### Crystals of space group C2: minimum direct gaps

For 8 crystals of space group C2, the minimum direct gaps were calculated at the G0W0@PBEsol level in VASP 6.6.1. The results are tabulated below. Structural relaxation had been done separately, with PBE. No calculation was needed for the mean atomic mass, which followed from the formula.

```json
[
  {"crystal": "Si2CO6", "mean atomic mass (u)": 18.24, "minimum direct gap (eV)": 9.024},
  {"crystal": "Al4N3F3", "mean atomic mass (u)": 20.69, "minimum direct gap (eV)": 5.071},
  {"crystal": "LiScAs2O7", "mean atomic mass (u)": 28.52, "minimum direct gap (eV)": 5.948},
  {"crystal": "Si2SnO6", "mean atomic mass (u)": 30.10, "minimum direct gap (eV)": 6.237},
  {"crystal": "CdSi2SnO7", "mean atomic mass (u)": 36.30, "minimum direct gap (eV)": 4.874},
  {"crystal": "HfSi2O6", "mean atomic mass (u)": 36.74, "minimum direct gap (eV)": 7.670},
  {"crystal": "CdSi2PbO7", "mean atomic mass (u)": 44.34, "minimum direct gap (eV)": 2.527},
  {"crystal": "LiScBi2O7", "mean atomic mass (u)": 52.90, "minimum direct gap (eV)": 1.570}
]
```

The largest minimum direct gap in the table belonged to Si2CO6, at 9.024 eV, and the smallest to LiScBi2O7, at 1.570 eV. A larger minimum direct gap mostly went together with a lower mean atomic mass. Against the tendency, HfSi2O6 shows a larger minimum direct gap than Al4N3F3 (7.670 eV vs. 5.071 eV), while its mean atomic mass is higher (36.74 u vs. 20.69 u).